## A table of crystals of space group P-6m2 that contain bromine with formation energy, lattice parameter a and density

Here are 13 crystals of space group P-6m2 that contain bromine. We calculated their formation energy, lattice parameter a and density with PBE+D3(BJ), using GPAW 26.7.0. Don't count the mean atomic mass as a result. It comes from the formula alone.

```
crystal     mean atomic mass (u)  formation energy (eV/atom)  a (Å)  density (g/cm³)
WPBr                          98                       0.109  3.169             9.17
WMoBr2N2                      78                       0.248  3.032             8.94
NbBi2SbBr2                   132                      −0.122  3.430             8.48
TaPBr                         97                      −0.340  3.253             8.39
ReMoP2Br2                     84                      −0.092  3.205             7.79
TaFeP2Br2                     76                      −0.296  3.240             7.02
MoPBr                         69                      −0.082  3.189             6.42
VTlP2Br2                      80                      −0.358  3.698             5.73
PTeBr                         79                       0.312  3.538             5.59
VPBr                          54                      −0.299  3.174             5.11
Cu2PBr                        59                       0.179  3.934             4.91
VSbP2Br2                      66                      −0.271  3.595             4.73
VInP2Br2                      65                      −0.395  3.670             4.70
```

For the lattice parameter a, the two ends are Cu2PBr at 3.934 Å and WMoBr2N2 at 3.032 Å. The lattice parameter a and the density mostly pull in opposite directions. The crystals with the larger lattice parameter a tend to have the lower density. Here's an exception. The lattice parameter a of NbBi2SbBr2, 3.430 Å, is larger than the 3.174 Å of VPBr. Even so, the density of NbBi2SbBr2 is higher: 8.48 g/cm³, where VPBr has 5.11 g/cm³.